## Worked example: volume per atom and lattice parameter b of crystals of space group P-1

The volume per atom and lattice parameter b of 14 crystals of space group P-1 were calculated with SevenNet-0+D3(BJ). The program was SevenNet. The results are in the table.

| crystal | volume per atom (Å³) | b (Å) |
|---|---|---|
| SbI3Cl8 | 32.089 | 7.042 |
| LiAgAu2Br8 | 26.192 | 6.698 |
| LiAgAu2Cl8 | 23.044 | 6.465 |
| ZrHfCl8 | 26.744 | 7.216 |
| TaBi3O7 | 14.790 | 6.852 |
| LiAgAu2I8 | 31.978 | 7.184 |
| Li3AlMo2As2O14 | 11.287 | 5.450 |
| Mg10ZnCdO12 | 9.728 | 6.035 |
| CuSnH12N2O6 | 7.643 | 5.442 |
| CuSiH12N2O6 | 6.642 | 5.148 |
| Al2SiO5 | 9.279 | 7.155 |
| Bi3AsO7 | 14.133 | 6.947 |
| HfTiCl8 | 25.420 | 7.141 |
| Bi3SbO7 | 14.774 | 6.833 |

The volume per atom ranges from 6.642 Å³ for CuSiH12N2O6 to 32.089 Å³ for SbI3Cl8. The volume per atom and the lattice parameter b mostly rise together. A crystal with a larger volume per atom usually has a larger lattice parameter b. LiAgAu2Br8 has a larger volume per atom than Al2SiO5 (26.192 Å³ against 9.279 Å³). Yet its lattice parameter b is smaller: 6.698 Å against 7.155 Å. Going down the group in LiAgAu2Cl8 23.044 Å³, LiAgAu2Br8 26.192 Å³, LiAgAu2I8 31.978 Å³, the volume per atom rises step by step. The mean volume per atom is 11.034 Å³ for the 8 crystals that contain oxygen. For the others it is 27.578 Å³.